# Table of maximum shift of a host atom and outward shift of the neighbours for selenium vacancies

The table below lists the maximum shift of a host atom and outward shift of the neighbours of 10 selenium vacancies, which I calculated with PET-OMat-S in UPET 0.3.1.

```
crystal     crystal structure                                                               defect  max. shift of a host atom (Å)  mean outward shift of neighbours (Å)
Ga2FeSe4                P-42m                                         Se vacancy, cell of 27 atoms                          0.606                                 −0.54
PdSe2                    Pa-3                                         Se vacancy, cell of 23 atoms                          0.135                                  0.04
PtSe2                       –                                  Se vacancy, sheet, cell of 35 atoms                          0.061                                  0.01
PbSe                rock salt                                         Se vacancy, cell of 31 atoms                          0.035                                 −0.03
Mg2SeS                  P-4m2                                         Se vacancy, cell of 31 atoms                          0.277                                 −0.28
Hf3Se2S4                    –                                  Se vacancy, sheet, cell of 26 atoms                          0.258                                  0.25
BeSe              zinc blende                                         Se vacancy, cell of 53 atoms                          0.122                                 −0.12
Sc2GeTe3Se               Imm2                                         Se vacancy, cell of 34 atoms                          0.846                                  0.15
ZnSe                      R3m                           Se vacancy (site 4 of 4), cell of 31 atoms                          0.903                                 −0.12
Zn2SeS                  P-4m2  Se vacancy, +3% biaxial strain in the (001) plane, cell of 31 atoms                          0.740                                 −0.14
```

Comparing outward shift of the neighbours with maximum shift of a host atom across these crystals gives no recognisable trend.